Point defects in crystals that contain oxygen: change in volume per atom and distance to the site's neighbours

Calculations with MACE-MPA-0 in MACE provided the change in volume per atom and distance to the site's neighbours of the 8 point defects in crystals that contain oxygen in the table.

```
crystal,crystal structure,defect,change in volume (%),mean distance to neighbours (Å)
LiAlO2,P3m1,"Pb-doped, cell of 36 atoms",5.1,2.43
Cr2CoO4,spinel,"Mn-doped, cell of 28 atoms",1.8,2.04
MgZn2O3,P6_3mc,"Mn-doped, cell of 36 atoms",0.8,2.08
Bi2SeO2,I4/mmm,"N-doped, cell of 25 atoms",1.9,2.29
YNbO4,P2/c,"H-doped, cell of 24 atoms",-0.6,1.96
Ti3GeO8,P2/m,12.5% H,2.6,2.13
AlCuO2,P6_3/mmc,"As-doped, cell of 32 atoms",3.9,2.45
Mg2ZnCdO4,Pm,"Li-doped, −1% biaxial strain in the (001) plane, cell of 32 atoms",-0.3,2.07
```

The largest change in volume per atom in the table is found for Pb-doped LiAlO2, with 5.1 %. The smallest change in volume per atom is that of H-doped YNbO4, with -0.6 %. A larger distance to the site's neighbours is mostly accompanied by a larger change in volume per atom in this table. Although the distance to the site's neighbours of Mn-doped MgZn2O3 (2.08 Å) is larger than that of Mn-doped Cr2CoO4 (2.04 Å), the change in volume per atom of Mn-doped MgZn2O3 (0.8 %) is smaller than that of Mn-doped Cr2CoO4 (1.8 %).